Calculated volume per atom and formation energy of crystals of space group R-3m

Using GPAW, the volume per atom and formation energy of 13 crystals of space group R-3m were calculated with PBEsol. The results are tabulated below.

```
crystal      volume per atom (Å³)  formation energy (eV/atom)
AgRu                       14.821                       0.551
TiTa                       17.454                       0.151
ZnAl                       15.303                       0.020
CuSbTe2                    24.457                      −0.025
NiGe                       12.802                      −0.152
SrGaAg2                    23.730                      −0.271
TaCo3                      11.621                      −0.274
LaIr3                      18.124                      −0.468
Zn2SeS                     17.015                      −0.477
CdPbS2                     22.442                      −0.546
ZrNbC2                     11.751                      −0.825
Cs4GeSnBr12                34.377                      −1.371
KBiF4                      16.992                      −2.575
```

In these data, the volume per atom gives no clear indication of the formation energy. Values of formation energy of −0.477 eV/atom for Zn2SeS and −2.575 eV/atom for KBiF4 are found, despite nearly equal values of volume per atom of 17.015 Å³ and 16.992 Å³. The highest formation energy in the table is found for AgRu (0.551 eV/atom), the lowest for KBiF4 (−2.575 eV/atom).